Listed below are the density and volume per atom of 18 crystals that contain titanium, as calculated with PET-MAD-S 1.6+D3(BJ) in UPET 0.3.1. The column for mean atomic mass comes straight from the formula of each crystal, not from the calculations.

```
crystal               density (g/cm³)  volume per atom (Å³)  mean atomic mass (u)
Ti2PdPtSiGe (Pmm2)                8.2                16.781                    83
TiSnPb2O6 (P4/mmm)                8.8                12.781                    68
TiPbSO2 (P4/mmm)                  7.0                15.091                    64
Cs4TiSnCl12 (P4/mmm)              3.5                29.844                    62
Ti3Ga (P6_3/mmc)                  5.6                15.897                    53
Ba2ZrTiO6 (P4/mmm)                6.2                13.699                    51
LiTiAlPd (F-43m)                  5.5                14.139                    47
BaTiO3 (Amm2)                     6.0                12.826                    47
TiSnO3 (P4mm)                     5.5                13.065                    43
ZrTiS6 (Pm)                       3.5                19.637                    41
Sr2TiO4 (I4/mmm)                  5.1                13.482                    41
TiSnO4 (Cmmm)                     5.7                11.184                    38
BaCaTi2O6 (P4/mmm)                5.1                11.945                    37
SrCaZrTiO6 (I-4)                  4.9                12.373                    36
TiNF (half-Heusler)               4.6                 9.690                    27
TiO2 (I4_1/amd)                   3.9                11.238                    27
MgTi2O5 (Cmcm)                    3.7                11.270                    25
Ti3SiO8 (P2/m)                    4.3                 9.653                    25
```

As a tendency, mean atomic mass and volume per atom rise together. Entries with a higher mean atomic mass generally show a larger volume per atom. One exception is TiSnPb2O6: its mean atomic mass is higher than that of ZrTiS6 (68 u against 41 u), yet its volume per atom is smaller, at 12.781 Å³ against 19.637 Å³. At the top end of the volume per atom range stands Cs4TiSnCl12 with 29.844 Å³. The bottom end is Ti3SiO8 with 9.653 Å³.